**Fermi velocity, maximum zone-centre phonon frequency without LO shift, minimum optical phonon frequency and mean nearest-neighbour distance across crystals of two elements**

Listed here are 8 crystals of two elements, each with its Fermi velocity, maximum zone-centre phonon frequency without LO shift, minimum optical phonon frequency and mean nearest-neighbour distance as calculated in VASP at the r2SCAN level.

| crystal | structure | mean Fermi velocity (×10⁵ m/s) | max. phonon at Γ, no LO shift (cm⁻¹) | min. optical phonon at Γ (cm⁻¹) | mean nearest-neighbour distance (Å) |
|---|---|---|---|---|---|
| MnNi2 | CdI2 type | 2.62 | 289.98 | 121 | 2.436 |
| PtRu | P4/mmm | 4.88 | 204.92 | 157 | 2.714 |
| BaN2 | I4/mmm | 5.31 | 1606.21 | 221 | 1.721 |
| Mo2C | CdI2 type | 6.50 | 596.12 | 192 | 2.114 |
| Al3Pt | Cu3Au type | 6.81 | 361.24 | 115 | 2.755 |
| WP | WC type | 7.00 | 404.48 | 395 | 2.457 |
| MnAu2 | I4/mmm | 8.69 | 177.06 | 101 | 2.777 |
| Al2Cd | CdI2 type | 12.70 | 281.49 | 65 | 2.850 |

- As a rule of thumb for this table, a higher minimum optical phonon frequency goes along with a smaller mean nearest-neighbour distance, though not in every case.
- WP and Mo2C break the pattern: WP has the higher minimum optical phonon frequency of the two (395 cm⁻¹ versus 192 cm⁻¹), and still its mean nearest-neighbour distance (2.457 Å) is larger than that of Mo2C (2.114 Å).
- Of all the crystals in the table, Al2Cd has the largest mean nearest-neighbour distance at 2.850 Å, while BaN2 has the smallest at 1.721 Å.